**Comparison of films with (010) faces by band gap, ionisation energy and electron affinity**

Here you will find 7 films with (010) faces with their band gap, ionisation energy and electron affinity, each value calculated using BLYP as implemented in SIESTA. The geometries used here come from an earlier relaxation with r2SCAN, not with the method that produced the tabulated values.

```
crystal	crystal structure	film	band gap (eV)	ionisation energy (eV)	electron affinity (eV)
Au2O3(010)	Fdd2	9.6 Å	0.25	6.357	6.105
In2O3(010)	Pbcn	11.0 Å	0.33	6.055	5.729
Ta2O5(010)	Cmmm	13.0 Å	0.90	5.127	4.227
BiSI(010)	Pnma	6.3 Å	1.45	5.095	3.647
TiO2(010)	Pbca	9.2 Å	2.57	7.589	5.024
NaNO2(010)	Imm2	5.4 Å	2.57	6.005	3.437
TaInO4(010)	P2/c	11.6 Å	3.13	6.702	3.577
```

Of all entries, TaInO4(010) has the largest band gap (3.13 eV) and Au2O3(010) has the smallest band gap (0.25 eV). Looking down the table, you will see that a smaller band gap mostly comes with a larger electron affinity, although not in every case. Compare TiO2(010) with BiSI(010). The electron affinity is 5.024 eV for TiO2(010) and 3.647 eV for BiSI(010), so TiO2(010) has the larger electron affinity. Even so, its band gap is larger: 2.57 eV against 1.45 eV.